### Formation energy, maximum zone-centre phonon frequency without LO shift and density of states near the Fermi level of crystals of space group I4_1/amd

This table covers 6 crystals of space group I4_1/amd. Its columns give the formation energy, maximum zone-centre phonon frequency without LO shift and density of states near the Fermi level, computed with r2SCAN using the unnamed code.

| crystal | formation energy (eV/atom) | max. phonon at Γ, no LO shift (cm⁻¹) | DOS within 0.2 eV of the Fermi level (states/eV per atom) |
|---|---|---|---|
| TiNbC2 | -0.91 | 627.44 | 0.3 |
| HfTiC2 | -1.04 | 634.76 | 0.1 |
| HfNbC2 | -0.93 | 616.12 | 0.3 |
| HfCuN2 | -0.84 | 645.19 | 0.3 |
| ZrTiC2 | -0.97 | 614.36 | 0.1 |
| Ti2N | -1.45 | 633.65 | 0.4 |

Does the maximum zone-centre phonon frequency without LO shift follow the formation energy? In this table, not in any clear way. HfCuN2 has the highest formation energy here, -0.84 eV/atom. Ti2N has the lowest, -1.45 eV/atom.